Distance to the site's neighbours and density of states near the Fermi level of zirconium-doped crystals, computed values

The table below lists the distance to the site's neighbours and density of states near the Fermi level of 19 zirconium-doped crystals, all calculated with r2SCAN in VASP 6.6.1.

| crystal | crystal structure | defect | mean distance to neighbours (Å) | DOS within 0.4 eV of the Fermi level (states/eV per atom) |
|---|---|---|---|---|
| YB6 | Pm-3m | Zr-doped, cell of 28 atoms | 3.0642 | 0.1 |
| TiTa2NbAl12 | Pmmm | Zr-doped, cell of 32 atoms | 2.8554 | 0.3 |
| V | bcc | Zr-doped, cell of 32 atoms | 2.7128 | 1.6 |
| HfMoN2 | P-6m2 | Zr-doped, cell of 36 atoms | 2.3334 | 0.3 |
| HfB2 | P6/mmm | Zr-doped, cell of 24 atoms | 2.5234 | 0.1 |
| Ti4Nb3Al9 | P4/mmm | Zr-doped, cell of 32 atoms | 2.8935 | 0.6 |
| HfAl2 | P6_3/mmc | Zr-doped, cell of 36 atoms | 3.1161 | 0.3 |
| Sr5Mg | R32 | Zr-doped, cell of 24 atoms | 3.7950 | 1.3 |
| NbSi2 | P6_422 | Zr-doped, cell of 27 atoms | 2.7525 | 0.3 |
| Hf3TiAl2C2 | P3m1 | Zr-doped, cell of 32 atoms | 2.2768 | 0.3 |
| HfTaC2 | R-3m | Zr-doped, cell of 28 atoms | 2.3195 | 0.3 |
| TaNbC2 | R-3m | Zr-doped, cell of 32 atoms | 2.2853 | 0.3 |
| Hf3Si2 | P4/mbm | Zr-doped, cell of 30 atoms | 2.7779 | 0.6 |
| W | bcc | Zr-doped, cell of 32 atoms | 2.7986 | 0.4 |
| ThB6 | Pm-3m | Zr-doped, cell of 28 atoms | 3.0802 | 0.2 |
| LaAl6 | P4/nbm | Zr-doped, cell of 28 atoms | 3.1522 | 0.3 |
| LiHg | CsCl type | Zr-doped, cell of 32 atoms | 2.9393 | 0.4 |
| V3Cr | Fm-3m | Zr-doped, cell of 32 atoms | 2.6550 | 1.3 |
| Au | fcc | Zr-doped, cell of 27 atoms | 2.9081 | 0.4 |

The distance to the site's neighbours and the density of states near the Fermi level show no clear relation to each other in this table. Similar distances to the site's neighbours, 2.7128 Å for Zr-doped V and 2.7525 Å for Zr-doped NbSi2, go here with distinctly different densities of states near the Fermi level, 1.6 states/eV per atom and 0.3 states/eV per atom.